### Overview of maximum zone-centre phonon frequency without LO shift and Drude plasma energy for crystals that contain tin

Here we collect 6 crystals that contain tin and their maximum zone-centre phonon frequency without LO shift and Drude plasma energy. Every value was calculated with PBEsol, using VASP.

| crystal | max. phonon at Γ, no LO shift (cm⁻¹) | Drude plasma energy (eV) |
|---|---|---|
| Y3Mg2Sn (P-3m1) | 235.31 | 2.5 |
| ScHfSn (P4/nmm) | 202.51 | 3.0 |
| IrSn (NiAs type) | 176.65 | 6.3 |
| Au2SnBi (P-6m2) | 155.78 | 7.2 |
| YSn3 (Cu3Au type) | 152.40 | 7.5 |
| Ag3Sn (Cu3Au type) | 150.38 | 8.0 |

The order by maximum zone-centre phonon frequency without LO shift is the exact reverse of the order by Drude plasma energy for every crystal in the table. The highest maximum zone-centre phonon frequency without LO shift in the table belongs to Y3Mg2Sn (235.31 cm⁻¹), the lowest maximum zone-centre phonon frequency without LO shift to Ag3Sn (150.38 cm⁻¹).